# Table of surface energy and mean nearest-neighbour distance for films that contain nitrogen

Below are surface energy and mean nearest-neighbour distance of 12 films that contain nitrogen. All values were calculated in UPET 0.3.1 with PET-MAD-S 1.6+D3(BJ).

| crystal | crystal structure | film | surface energy (J/m²) | mean nearest-neighbour distance (Å) |
|---|---|---|---|---|
| GaN(10-10) | wurtzite | 11.2 Å | 2.1 | 1.888 |
| AlBN2(11-20) | P3m1 | 10.0 Å | 1.2 | 1.597 |
| Al2GaInN4(010) | Cm | 6.5 Å | 2.1 | 1.866 |
| GaB2AsN2(010) | Cm | 7.5 Å | 0.5 | 1.677 |
| AlIn2BN4(100) | I-4 | 4.6 Å | 1.9 | 1.747 |
| Sc5GaN6(100) | C2/m | 6.8 Å | 1.7 | 2.169 |
| Ge3N4(0001) | P6_3/m | 7.7 Å | 2.5 | 1.787 |
| Sc2InN3(110) | I4/mmm | 4.5 Å | 1.4 | 2.172 |
| Sc3Al2N5(110) | I4/mmm | 6.5 Å | 1.6 | 2.051 |
| CdSiN2(11-20) | R3m | 7.8 Å | 0.7 | 1.815 |
| Al2Ga3SbAs3N3(10-10) | P31m | 10.3 Å | 0.1 | 2.077 |
| ScAl2InN4(11-20) | R-3m | 4.6 Å | 3.1 | 2.028 |

At 3.1 J/m², the surface energy of ScAl2InN4(11-20) is the highest surface energy in the table. At 0.1 J/m², that of Al2Ga3SbAs3N3(10-10) is the lowest surface energy. These entries show no clear dependence of the mean nearest-neighbour distance on the surface energy. Mean surface energy: 2.1 J/m² for the 4 crystals that contain indium, 1.3 J/m² for the rest.